This table holds the calculated work function and density of states near the Fermi level of 7 films that contain oxygen. The calculations were done in the unnamed code at the HSE06 level. The atomic positions and cell shapes were relaxed with r2SCAN first.

```
crystal        crystal structure    film  work function (eV)  DOS within 0.2 eV of the Fermi level (states/eV per atom)
VO2(110)                  rutile   9.6 Å               6.269                                                       0.06
Sr2AlO4(100)              I4/mmm   9.4 Å               5.476                                                       0.57
Mg2Sc6O(111)               Fm-3m  15.6 Å               3.908                                                       0.62
Ti6NO2(11-20)              P-31m   5.1 Å               3.365                                                       0.72
Ti4CO(110)                I4_1md   7.4 Å               3.204                                                       0.64
ZrO(10-11)                 P-62m   5.2 Å               3.080                                                       0.40
LaTiO3(100)                 Pnma   5.6 Å               2.662                                                       0.29
```

In this table, the work function and the density of states near the Fermi level show no clear relation. Splitting the table helps here: the 3 crystals that contain titanium have an average work function of 3.077 eV, the other crystals one of 4.683 eV. VO2(110) has the largest work function of all entries (6.269 eV), while LaTiO3(100) has the smallest (2.662 eV).